Below are the calculated formation energy, maximum atomic spin moment and volume per atom of 14 crystals that contain barium. All values were obtained with PBE+U in VASP.

| crystal | structure | formation energy (eV/atom) | max. spin moment of an atom (μB) | volume per atom (Å³) |
|---|---|---|---|---|
| BaMnGa4O8 | Imm2 | -2.37 | 4.7 | 13.8 |
| BaScMn4O7 | C2 | -2.47 | 4.4 | 13.9 |
| BaLuMn2O5 | P4/nmm | -2.83 | 4.4 | 13.3 |
| Ba2LuMn4O8 | Cmmm | -2.54 | 4.4 | 14.8 |
| Ba3MnCoO6 | R-3c | -2.40 | 4.2 | 14.9 |
| BaVFeF7 | C2 | -3.35 | 3.8 | 14.2 |
| Ba3Nb2FeO9 | C2/m | -3.09 | 3.8 | 14.3 |
| BaV2Cr2O8 | P1 | -2.55 | 3.0 | 13.7 |
| Ba3V2CoO9 | P-3m1 | -2.68 | 2.7 | 12.9 |
| Ba3VRhO6 | C2/c | -2.57 | 1.9 | 15.4 |
| Ba2NiSbO6 | Fm-3m | -2.27 | 1.8 | 14.1 |
| BaCa4V5O15 | P1 | -2.87 | 1.0 | 11.9 |
| Ba3VO5 | I4/mcm | -2.93 | 0.9 | 17.9 |
| Ba2ScVO6 | Fm-3m | -3.22 | 0.0 | 13.4 |

Within this set, the formation energy does not follow the volume per atom in any clear way. At 17.9 Å³, the volume per atom of Ba3VO5 is the largest in the set. That of BaCa4V5O15, 11.9 Å³, is the smallest. The volume per atom of Ba3Nb2FeO9 (14.3 Å³) is close to that of Ba2NiSbO6 (14.1 Å³), whereas the formation energy differs markedly, at -3.09 eV/atom and -2.27 eV/atom.